Calculated quantities: minimum direct gaps. Set: 14 crystals that contain gallium. Method: PBEsol. Program: SIESTA. Mean atomic mass is listed for reference. It is determined by the formula and not by the calculations.

| crystal | structure | minimum direct gap (eV) | mean atomic mass (u) |
|---|---|---|---|
| AlGa2As3 | P3m1 | 0.7 | 65.20 |
| GaIn2AsP2 | I-4m2 | 0.5 | 72.71 |
| Ga3InN4 | Cm | 1.1 | 47.50 |
| YGa3N4 | P-43m | 1.9 | 44.26 |
| Sc3GaN4 | R-3m | 1.5 | 32.58 |
| Al2GaInSe6 | R3 | 0.4 | 71.23 |
| GaAgSeS | Cc | 0.7 | 72.16 |
| Ga2HgTe4 | I-4 | 0.8 | 121.49 |
| ScGaO3 | R-3 | 4.4 | 32.54 |
| AlGa3Sb4 | P-4m2 | 0.3 | 90.40 |
| GaInAsP | P3m1 | 0.2 | 72.61 |
| LuGaO3 | R3 | 3.2 | 58.54 |
| Sc4Al2GaInN8 | Cmmm | 0.8 | 33.15 |
| AlGa2P3 | P3m1 | 1.9 | 43.23 |

In general, where the mean atomic mass is higher, the minimum direct gap is smaller. Ga2HgTe4 and Al2GaInSe6 deviate from this tendency. Ga2HgTe4 has the higher mean atomic mass of the two (121.49 u against 71.23 u), yet its minimum direct gap is larger than that of Al2GaInSe6 (0.8 eV against 0.4 eV).